Calculated with PET-OMat-S in UPET, the elastic constant C13, density, minimum optical phonon frequency and maximum zone-centre phonon frequency without LO shift of 15 crystals of three elements are collected in the table below.

| crystal | C13 (GPa) | density (g/cm³) | min. optical phonon at Γ (cm⁻¹) | max. phonon at Γ, no LO shift (cm⁻¹) |
|---|---|---|---|---|
| Sr3Tc2O8 (R-3m) | 69.3 | 4.811 | −109.7 | 812 |
| NbVO4 (P-42_1m) | 136.2 | 4.947 | 85.9 | 784 |
| Si8PbC (R3m) | 62.6 | 3.692 | 24.5 | 730 |
| Sc7AlN8 (R-3m) | 86.3 | 4.224 | 81.6 | 659 |
| TeSeO2 (P4/mmm) | −3.8 | 4.534 | −163.7 | 511 |
| CrIr3Si4 (R3) | 66.0 | 11.294 | 83.6 | 442 |
| V3Al3As8 (R3) | 40.7 | 3.896 | 49.5 | 346 |
| V2GeSn (P3m1) | 72.2 | 6.271 | 142.5 | 312 |
| Zr3Nb2Al (R32) | 88.6 | 6.605 | 15.4 | 295 |
| In4As3P (R3m) | 26.6 | 5.146 | 36.1 | 293 |
| CoCuPt2 (P-6m2) | 127.0 | 15.443 | 54.5 | 239 |
| Ni2PdPt (I4/mmm) | 165.8 | 13.139 | 115.0 | 238 |
| PtW2Ge5 (P4/mmm) | 133.1 | 11.732 | −74.5 | 169 |
| GaNiSn (I4mm) | 28.0 | 7.577 | 30.9 | 158 |
| In4Au3Sn2 (P3m1) | 31.8 | 9.408 | 27.5 | 125 |

Where maximum zone-centre phonon frequency without LO shift is higher, density is usually lower. Compare NbVO4 with V3Al3As8. The maximum zone-centre phonon frequency without LO shift of NbVO4 is higher (784 cm⁻¹ against 346 cm⁻¹), yet its density (4.947 g/cm³) is higher than that of V3Al3As8 (3.896 g/cm³). At the top of the maximum zone-centre phonon frequency without LO shift range sits Sr3Tc2O8 with 812 cm⁻¹. At the bottom is In4Au3Sn2 with 125 cm⁻¹.

Per the usual convention, the table gives imaginary phonon frequencies as negative numbers. Should any appear for a structure, that structure is unstable in the form listed.